**Table of band gap and effective electron mass for crystals of three elements**

For 6 crystals of three elements, the band gap and effective electron mass were calculated in FLEUR with WC, and the table collects the results. Before these calculations, the crystal structures were relaxed with rev-vdW-DF2. The mean atomic mass followed directly from the chemical formula.

| crystal | structure | mean atomic mass (u) | band gap (eV) | electron mass (mₑ) |
|---|---|---|---|---|
| Sc4GeTe7 | P-3m1 | 95.5 | 0.35 | 0.585 |
| ZrPtS4 | P2/m | 69.1 | 0.56 | 0.420 |
| HfPtS4 | P2/m | 83.6 | 0.63 | 0.431 |
| WMoTe4 | P-6m2 | 131.7 | 0.72 | 0.456 |
| In2ICl | Amm2 | 98.0 | 0.93 | 0.256 |
| Tl2ICl | Amm2 | 142.8 | 1.48 | 0.522 |

Crystals with a larger band gap mostly had a higher mean atomic mass as well. A counterexample was ZrPtS4 compared with Sc4GeTe7. Its band gap of 0.56 eV exceeded the 0.35 eV of Sc4GeTe7, but its mean atomic mass of 69.1 u was lower than the 95.5 u of Sc4GeTe7.